Calculated density of states near the Fermi level, defect formation energy and maximum shift of a host atom for point defects in crystals that contain niobium

We consider 9 point defects in crystals that contain niobium. Their density of states near the Fermi level, defect formation energy and maximum shift of a host atom were calculated with VASP at the r2SCAN level and are listed below.

```
crystal	crystal structure	defect	DOS within 0.4 eV of the Fermi level (states/eV per atom)	defect formation energy (eV)	max. shift of a host atom (Å)
TaNb2AlW4	P4/mmm	Ta-on-W antisite, cell of 32 atoms	0.8	-0.24	0.050
TiNbN2	I4_1/amd	Nb-on-Ti antisite, cell of 32 atoms	0.5	1.65	0.067
Nb3MoN4	P-6m2	N vacancy (next to 6 Nb), cell of 31 atoms	0.4	3.30	0.042
NbW4	I4/mmm	Nb-on-W antisite (next to 4 Nb and 4 W), cell of 25 atoms	0.4	0.16	0.014
Ti2NbCN2	Amm2	Nb vacancy (next to 2 C and 4 N), cell of 23 atoms	0.3	3.26	0.152
HfNbCN	R3m	Nb-on-Hf antisite, cell of 28 atoms	0.3	1.27	0.031
HfTaNbC3	P3m1	Ta-on-Hf antisite, cell of 24 atoms	0.3	1.07	0.034
NbWSi4	Cmmm	Nb-on-W antisite, cell of 36 atoms	0.2	-0.32	0.023
TaNb2N3	P-6m2	Ta vacancy, cell of 23 atoms	0.2	3.98	0.115
```

The largest maximum shift of a host atom is found for the Nb vacancy in Ti2NbCN2 and the smallest for the Nb-on-W antisite in NbW4. In general, a larger maximum shift of a host atom goes together with a higher defect formation energy. The Ta-on-W antisite in TaNb2AlW4 and the Nb-on-Hf antisite in HfNbCN form an exception: with maximum shift of a host atom values of 0.050 Å and 0.031 Å, the defect formation energy of the Ta-on-W antisite in TaNb2AlW4 (-0.24 eV) is lower than that of the Nb-on-Hf antisite in HfNbCN (1.27 eV).

Defect energies are given for neutral defects, with atoms exchanged with the pure elements.